Results for crystals of four elements: mean nearest-neighbour distance, density and formation energy

Below are calculated values for 16 crystals of four elements. The table gives the mean nearest-neighbour distance, density and formation energy, computed with SevenNet-0 in SevenNet 0.13.0. The formula alone gives the mean atomic mass. No calculation was needed for it.

| crystal | mean nearest-neighbour distance (Å) | density (g/cm³) | formation energy (eV/atom) | mean atomic mass (u) |
|---|---|---|---|---|
| Hf2Ta3CrSb2 (Pm) | 2.72 | 13.071 | −0.048 | 149.4 |
| Nb8Ni2SiSn (P422) | 2.59 | 8.186 | −0.186 | 84.0 |
| LaZnNiSi (Cmmm) | 2.54 | 6.301 | −0.598 | 72.8 |
| MnFe2Ni2Pt3 (Pmm2) | 2.54 | 13.612 | −0.114 | 108.7 |
| GaIn4AsP4 (R3m) | 2.53 | 4.674 | −0.236 | 72.8 |
| LiInPCl (P-6m2) | 2.44 | 2.822 | −0.508 | 47.0 |
| MgZn2SeS2 (P3m1) | 2.40 | 3.697 | −0.947 | 49.7 |
| BeFeCoSi (F-43m) | 2.33 | 6.482 | −0.516 | 38.0 |
| NbAlMoC (P-6m2) | 2.32 | 6.652 | −0.395 | 57.0 |
| Lu4PClO4 (C2/m) | 2.29 | 8.329 | −3.031 | 83.0 |
| Ba3Ti2SnO9 (P-3m1) | 2.19 | 6.256 | −2.835 | 51.4 |
| TaWCN (R3m) | 2.18 | 14.722 | −0.364 | 97.7 |
| Nb2VCN2 (P-3m1) | 2.14 | 7.286 | −0.797 | 46.1 |
| KLiTa2O6 (Amm2) | 2.03 | 6.498 | −2.674 | 50.4 |
| Mg2ZnCdO4 (P3m1) | 2.02 | 4.496 | −1.924 | 36.3 |
| Ca2SbPO6 (Fm-3m) | 2.00 | 4.375 | −2.029 | 32.9 |

In general, a higher formation energy goes with a larger mean nearest-neighbour distance. TaWCN and MgZn2SeS2 go against this. TaWCN has a higher formation energy (−0.364 eV/atom against −0.947 eV/atom), yet its mean nearest-neighbour distance is smaller (2.18 Å against 2.40 Å). The formation energy is highest for Hf2Ta3CrSb2 (−0.048 eV/atom) and lowest for Lu4PClO4 (−3.031 eV/atom). The 5 crystals that contain oxygen have a mean formation energy of −2.499 eV/atom. The others have a mean of −0.428 eV/atom.